Maximum atomic spin moment, change in volume per atom and maximum gap near the Fermi level computed for point defects in crystals that contain oxygen

The table below lists the maximum atomic spin moment, change in volume per atom and maximum gap near the Fermi level of 6 point defects in crystals that contain oxygen, all calculated with PBEsol in VASP.

```
crystal    crystal structure                      defect  max. spin moment of an atom (μB)  change in volume (%)  max. gap near the Fermi level (eV)
ZrHfGe2O8                I-4                    12.5% Ga                              0.09                 0.431                               3.930
NaSn2BiO6                 R3  Ga-doped, cell of 30 atoms                              0.16                -1.945                               1.770
Hf2N2O                  C2/m                     8.33% C                              0.21                 0.609                               0.835
Al2O3                   R-3c  Pb-doped, cell of 40 atoms                              0.28                 4.567                               2.897
MgV2O6                  C2/m                     5.56% N                              0.52                 2.147                               1.280
HfSiO4              I4_1/amd   C-doped, cell of 36 atoms                              0.73                 1.257                               2.143
```

At one end of the range sits Pb-doped Al2O3, whose change in volume per atom is 4.567 %, and at the other end sits Ga-doped NaSn2BiO6, with -1.945 %. The change in volume per atom tends to follow the maximum atomic spin moment, being larger for most crystals whose maximum atomic spin moment is larger. C-doped HfSiO4 and Pb-doped Al2O3 run against this tendency. Although the maximum atomic spin moment of C-doped HfSiO4 is larger, 0.73 μB as against 0.28 μB, its change in volume per atom (1.257 %) is smaller than that of Pb-doped Al2O3 (4.567 %).